For 6 crystals with the rock-salt structure, effective hole mass and minimum direct gap were computed with PBEsol, using FLEUR MaX-R8.1, and are collected below. Relaxation of the structures was done separately, with PBE, ahead of these runs.

```
crystal  hole mass (mₑ)  minimum direct gap (eV)
PbSe              0.123                     0.35
LiCl              1.144                     6.08
PbS               0.135                     0.39
LiBr              1.086                     4.75
PbTe              0.123                     0.76
RbBr              1.502                     4.06
```

Averaged over the 3 crystals that contain lead, the effective hole mass is 0.127 mₑ. The remaining crystals average 1.244 mₑ. Crystals with a larger effective hole mass tend to have a larger minimum direct gap as well, though not in every case. An exception is PbS against PbTe. Its effective hole mass is larger (0.135 mₑ against 0.123 mₑ), yet its minimum direct gap is smaller (0.39 eV against 0.76 eV).